The table below lists Young's modulus and elastic constant C12 for 16 crystals of space group P3m1 that contain nitrogen, all calculated at the PET-OMAD-S level with UPET 0.3.1.

| crystal | Young's modulus (GPa) | C12 (GPa) |
|---|---|---|
| In3SbPN | 53 | 52 |
| In6PN5 | 109 | 91 |
| Al3In3P2N4 | 114 | 88 |
| AlGaIn4N6 | 157 | 104 |
| AlGaIn2N4 | 179 | 106 |
| HfTiMoN3 | 206 | 186 |
| ScAl3Ga2N6 | 214 | 125 |
| Al2InN3 | 214 | 109 |
| AlGa4InN6 | 227 | 116 |
| W5MoN6 | 238 | 204 |
| AlGa2N3 | 263 | 117 |
| TaMoN | 273 | 179 |
| AlB2PN2 | 306 | 159 |
| ZrHf2CN2 | 381 | 130 |
| ZrNb2Mo3N6 | 442 | 198 |
| Ta2NbCN2 | 444 | 165 |

For Young's modulus, the range runs from 53 GPa for In3SbPN up to 444 GPa for Ta2NbCN2. As a rule, a higher elastic constant C12 goes along with a higher Young's modulus in this table. The trend does not hold for HfTiMoN3 and AlGa2N3. Although HfTiMoN3 has the higher elastic constant C12 (186 GPa against 117 GPa), its Young's modulus is lower: 206 GPa against 263 GPa. W5MoN6 and ZrHf2CN2 also go against the tendency. Although the elastic constant C12 of W5MoN6 is higher (204 GPa against 130 GPa), its Young's modulus of 238 GPa is lower than the 381 GPa found for ZrHf2CN2. On average, the Young's modulus comes to 150 GPa for the 7 crystals that contain indium, against 307 GPa for the rest.